Below are 14 crystals of three elements. For each, the table gives density and bulk modulus, calculated with HSE06+D3(BJ) in the unnamed code.

\begin{tabular}{lrrr}
\hline
crystal & structure & density (g/cm³) & bulk modulus (GPa) \\
\hline
Ga4Se3S & Cm & 5.0 & 38.0 \\
Ga2SeS & Cm & 4.7 & 39.1 \\
Ga4SeS3 & Cm & 4.4 & 40.0 \\
Ga2Se2S3 & C2/m & 4.3 & 28.5 \\
Ga2SeS4 & C2/m & 3.9 & 27.0 \\
SiGe3S8 & I-42m & 3.3 & 37.2 \\
TeCO & R3m & 3.2 & 7.2 \\
C4S3Br4 & P-1 & 3.1 & 10.6 \\
SiGeS4 & I4\_1/a & 3.1 & 38.0 \\
TeH3C4 & P2\_1/c & 2.9 & 11.3 \\
Si3GeS8 & I-42m & 2.8 & 39.1 \\
SeCO & R3m & 2.5 & 6.5 \\
C4S3F4 & P-1 & 2.0 & 7.3 \\
CSO & R3m & 1.5 & 5.8 \\
\hline
\end{tabular}

Density and bulk modulus tend to move together. Where the density is higher, the bulk modulus is mostly higher. Not every crystal fits. Ga2SeS4 has a higher density than Si3GeS8 (3.9 g/cm³ against 2.8 g/cm³), but a lower bulk modulus (27.0 GPa against 39.1 GPa).